### Table of maximum atomic spin moment and density of states near the Fermi level for films with (001) faces

Below are 15 films with (001) faces with their maximum atomic spin moment and density of states near the Fermi level, all computed with WC using FLEUR MaX-R8.1. All crystal structures had been relaxed with PBEsol before these calculations.

```
crystal,crystal structure,film,max. spin moment of an atom (μB),DOS within 0.2 eV of the Fermi level (states/eV per atom)
TiAu2(001),I4/mmm,16.9 Å,0.3,0.92
Ni(001),fcc,8.7 Å,0.7,1.66
TiVSi(001),–,"7 Å, V at the surface",1.0,1.22
CrB(001),Cmcm,8.7 Å,1.2,0.75
MgNiO2(001),–,"8 Å, Ni at the surface",1.4,0.27
Co4Pt2Rh3(001),–,"12 Å, Pt at the surface",1.8,1.47
Co(001),fcc,5.2 Å,1.9,1.49
CoAg(001),–,"8 Å, Co at the surface",2.0,1.68
MnFe2(001),Fmmm,6.0 Å,2.1,1.37
FeCo4Ru(001),–,"8 Å, Ru at the surface",2.2,1.16
Fe(001),fcc,3.6 Å,2.6,0.88
Fe4Co(001),I4/mmm,14.1 Å,2.8,1.08
HoBi(001),rock salt,6.3 Å,3.6,8.98
MnO(001),rock salt,17.4 Å,4.2,0.48
GdP(001),rock salt,8.5 Å,7.0,0.09
```

The maximum atomic spin moment ranges from 0.3 μB for TiAu2(001) to 7.0 μB for GdP(001). No pattern connecting density of states near the Fermi level and maximum atomic spin moment emerges from this table.